The values in this table are calculated net spin moment per atom and work function for 8 single layers, obtained with PBEsol as implemented in VASP.

```
crystal     net moment per atom (μB)  work function (eV)
CrBiS4                           0.3                 6.2
CoBrCl                           1.0                 5.9
V2SnS6                           0.2                 5.8
MnFeBr4                          1.5                 5.3
NbCrSe4                          0.4                 5.1
MnFeI4                           1.5                 5.0
VCr2Te4Se2                       0.5                 4.9
ReW2MoSe8                        0.1                 3.7
```

Sorting the crystals by work function reveals no clear pattern in the net spin moment per atom. At nearly equal work function, 5.1 eV for NbCrSe4 and 5.0 eV for MnFeI4, the two crystals differ clearly in net spin moment per atom, with 0.4 μB and 1.5 μB. Averaged over the 3 crystals that contain selenium, the work function is 4.6 eV. For the rest it is 5.6 eV.